Point defects in crystals that contain oxygen and their calculated maximum atomic spin moment and change in volume per atom

The table below lists the maximum atomic spin moment and change in volume per atom of 11 point defects in crystals that contain oxygen, all calculated with PBEsol in the unnamed plane-wave code.

```
crystal,crystal structure,defect,max. spin moment of an atom (μB),change in volume (%)
CaO,rock salt,"As-doped, cell of 32 atoms",0.44,5.8
HfTiO4,P2/c,25% Bi,0.12,5.8
Ta2O5,Pmmn,5% As,0.42,4.4
SiGe3O8,C2,"Al-doped, cell of 24 atoms",0.15,2.7
CaTiGeO5,C2/c,"Bi-doped, cell of 32 atoms",0.24,1.9
MgSc2GeO6,P2_1/c,"N-doped, cell of 40 atoms",0.55,0.8
SrNi4O8,R-3m,"F-doped, cell of 26 atoms",0.99,0.2
Ti2O3,R-3c,"Mn-doped, cell of 40 atoms",3.70,0.1
CaSO4,Cmcm,"Ag-doped, cell of 48 atoms",0.43,-0.2
BSbO4,I4_1/amd,12.5% Mo,0.53,-0.4
Gd2BiO2,I4/mmm,25% F,6.79,-2.1
```

Crystals with a larger change in volume per atom tend to have a smaller maximum atomic spin moment, although the trend is not without exceptions. As-doped CaO and Bi-doped CaTiGeO5 go against this trend. As-doped CaO has the larger change in volume per atom of the two (5.8 % against 1.9 %), yet its maximum atomic spin moment, 0.44 μB, is larger than that of Bi-doped CaTiGeO5, 0.24 μB. The largest maximum atomic spin moment in the table belongs to Gd2BiO2 with 25% F (6.79 μB), the smallest to HfTiO4 with 25% Bi (0.12 μB).